Listed below are 10 single layers and their ionisation energy, energy above the bulk and minimum direct gap, each computed in VASP with PBE+D3(BJ).

```
crystal,ionisation energy (eV),energy above the bulk (J/m²),minimum direct gap (eV)
Re2WMo2S10,4.6,0.525,0.547
AuBr,5.3,0.295,1.950
TiS3,5.4,0.462,0.286
Ga2In2TeS3,5.4,0.256,1.151
ZrHf3Se7S,5.6,0.444,0.492
ZrHfSnSe6,5.7,0.380,0.879
ZnCd3Se4,6.1,0.461,2.049
NaLiNb2Br12,6.7,0.271,1.484
ZnWO4,7.6,0.354,3.695
Cd2HgCl6,7.7,0.191,2.893
```

A broad positive relation between ionisation energy and minimum direct gap is observed: a higher ionisation energy mostly goes with a larger minimum direct gap. Compare ZrHf3Se7S and AuBr: the ionisation energy is higher for ZrHf3Se7S (5.6 eV against 5.3 eV), whereas the minimum direct gap of ZrHf3Se7S is smaller (0.492 eV against 1.950 eV). This does not follow the tendency.